For each of 10 crystals with the zinc-blende structure, the table records the lattice thermal conductivity at 300 K and shear modulus as calculated with PET-MAD-S 1.6 in UPET 0.3.1.

```
crystal  lattice thermal conductivity at 300 K (W/(m K))  shear modulus (GPa)
MgSe                                               26.55                   17
InAs                                               24.22                   23
ZnTe                                               28.69                   24
SiGe                                              141.08                   47
AlP                                               116.21                   48
MgO                                               111.36                   50
BeS                                               162.95                   67
GaN                                               222.00                  110
AlN                                               298.33                  132
SiC                                               464.32                  172
```

On the whole, the lattice thermal conductivity at 300 K is higher where the shear modulus is higher. The tendency does not hold for MgO and SiGe. With a shear modulus of 50 GPa, MgO exceeds SiGe (47 GPa), while its lattice thermal conductivity at 300 K of 111.36 W/(m K) is lower than the 141.08 W/(m K) of SiGe. In this table the highest shear modulus belongs to SiC (172 GPa) and the lowest to MgSe (17 GPa).